## Computed band gap, ionisation energy and electron affinity across films with (010) faces

Here we present band gap, ionisation energy and electron affinity for 9 films with (010) faces, all calculated with SCAN in VASP 6.6.1. The crystal structures were relaxed beforehand with PBEsol.

```
crystal	crystal structure	film	band gap (eV)	ionisation energy (eV)	electron affinity (eV)
Ta2O5(010)	Cmmm	13.0 Å	1.262	5.90	4.640
GaInN2(010)	Cm	6.7 Å	1.122	5.71	4.588
MgGeAs2(010)	Pna2_1	8.4 Å	1.262	5.45	4.185
GaIn3N4(010)	Cm	3.4 Å	1.406	5.57	4.168
CsI3(010)	Pnma	10.2 Å	2.061	5.81	3.754
Mg2SeS(010)	Pmmn	16.0 Å	2.553	5.24	2.684
KIO3(010)	P2_1/m	12.7 Å	3.735	6.39	2.653
BaS2(010)	C2/c	9.4 Å	2.188	4.60	2.414
Na2Zn2S3(010)	P2_1/c	3.5 Å	3.088	4.95	1.863
```

As a general tendency, the band gap is smaller in crystals whose electron affinity is larger. Ta2O5(010) and GaInN2(010) go against this trend: Ta2O5(010) has the larger electron affinity of the two (4.640 eV against 4.588 eV), yet its band gap is larger (1.262 eV against 1.122 eV).

The electron affinity is largest for Ta2O5(010) (4.640 eV) and smallest for Na2Zn2S3(010) (1.863 eV). For Mg2SeS(010) and KIO3(010), the electron affinity is almost the same (2.684 eV and 2.653 eV), while the band gap differs markedly (2.553 eV and 3.735 eV). For the 3 crystals that contain sulfur, the electron affinity averages 2.320 eV. The other crystals average 3.998 eV.